## Crystals of space group R3m and their calculated minimum direct gap, lattice parameter a and density

We take 9 crystals of space group R3m and compare their minimum direct gap, lattice parameter a and density, calculated with revPBE+D3 using SIESTA. Unlike the other columns, the mean atomic mass is fixed by the formula rather than calculated.

```
crystal	minimum direct gap (eV)	mean atomic mass (u)	a (Å)	density (g/cm³)
BiSb3S6	0.287	77	3.99	5.10
Ga7As2P5	1.229	57	3.94	4.34
BiSbTe2S	0.540	124	4.31	6.60
CdHgS2	0.513	94	4.17	6.14
MgZnO2	1.849	30	3.28	4.07
Ga2TeSe	0.350	87	4.03	5.01
Bi2Sb2Se3S3	0.308	99	4.10	6.22
GaInN2	0.237	53	3.38	6.39
Sr2IBrCl2	4.893	75	4.88	3.59
```

Sr2IBrCl2 has the largest lattice parameter a in the table, 4.88 Å, while MgZnO2 has the smallest, 3.28 Å. Crystals with a higher mean atomic mass tend to have a larger lattice parameter a as well, though not in every case. The trend fails for Bi2Sb2Se3S3 and Sr2IBrCl2. Bi2Sb2Se3S3 leads in mean atomic mass, 99 u to 75 u, and yet its lattice parameter a of 4.10 Å is smaller than the 4.88 Å of Sr2IBrCl2.